**Work function and density of states near the Fermi level calculated for films with (110) faces**

Unnamed-code calculations at the r2SCAN level were carried out for 17 films with (110) faces, and the resulting work function and density of states near the Fermi level are tabulated below. The calculations were performed on structures previously relaxed at the PBEsol level.

```
crystal,crystal structure,film,work function (eV),DOS within 0.2 eV of the Fermi level (states/eV per atom)
NbVO4(110),I4_1md,7.0 Å,5.529,0.27
VNiPt(110),Pmmm,8.5 Å,5.097,1.06
Co3Ru2Si5(110),P4/mmm,4.1 Å,5.048,0.61
AgAu5(110),C2/m,5.4 Å,4.949,0.24
AlCo(110),CsCl type,6.0 Å,4.876,0.74
AlNiCu(110),I4mm,12.3 Å,4.843,0.42
Al2NiRu(110),P4/mmm,6.3 Å,4.833,0.43
Zn2NiCu(110),Pmmm,6.3 Å,4.827,0.43
Ag3Au11Pd4(110),–,"8 Å, Pd at the surface",4.755,0.33
W6Mo(110),C2/m,4.3 Å,4.601,0.87
Fe3Sn(110),Fm-3m,4.2 Å,4.549,0.76
TiTaSi4(110),F222,6.2 Å,4.245,0.60
CoCu2(110),C2/m,7.1 Å,4.180,0.53
LiIn2Ru(110),Heusler,4.5 Å,3.949,0.58
LaIrP(110),I4_1md,5.8 Å,3.197,0.42
Ta2Nb3CN4(110),I4/mmm,8.8 Å,3.141,0.44
ZrTi2N3(110),I4/mmm,4.4 Å,2.392,0.50
```

Of all entries, the work function is largest for NbVO4(110) (5.529 eV) and smallest for ZrTi2N3(110) (2.392 eV). No clear relation between the work function and the density of states near the Fermi level is apparent in this table. The work function of AgAu5(110) (4.949 eV) is nearly the same as that of AlCo(110) (4.876 eV), but the density of states near the Fermi level differs clearly: 0.24 states/eV per atom against 0.74 states/eV per atom.